For 8 crystals that contain chlorine, the volume per atom and density were calculated with PBE. The calculations were done in the unnamed plane-wave code. The table shows the results. The calculations did not produce the mean atomic mass. It was worked out from the formula.

| crystal | structure | mean atomic mass (u) | volume per atom (Å³) | density (g/cm³) |
|---|---|---|---|---|
| TaPtCl | P4/nmm | 137 | 17.25 | 13.2 |
| Hf2Cl | I4/mmm | 131 | 21.56 | 10.1 |
| AgCl | I4mm | 72 | 22.06 | 5.4 |
| TlCl5 | P6/mmm | 64 | 28.52 | 3.7 |
| SrCl2 | P-6m2 | 53 | 38.36 | 2.3 |
| WCl4F2 | P1 | 52 | 32.98 | 2.6 |
| Na3TlCl4 | Im-3m | 52 | 24.36 | 3.5 |
| Si3Cl2 | P6/mmm | 31 | 29.07 | 1.8 |

Crystals with a higher density tend to have a smaller volume per atom. This is a general trend and not a strict rule. The trend does not hold for TlCl5 and Na3TlCl4. TlCl5 has a density of 3.7 g/cm³, while Na3TlCl4 has 3.5 g/cm³. However, TlCl5 has a volume per atom of 28.52 Å³, which is larger than the 24.36 Å³ of Na3TlCl4.

TlCl5 has the larger volume per atom, but it is still denser than Na3TlCl4. The reason is that its atoms are heavier on average. The mean atomic mass is 64 u for TlCl5 and 52 u for Na3TlCl4. Density is mean atomic mass divided by volume per atom, so the heavier atoms decide it. Of all crystals in the table, SrCl2 has the largest volume per atom, at 38.36 Å³. TaPtCl has the smallest volume per atom, at 17.25 Å³.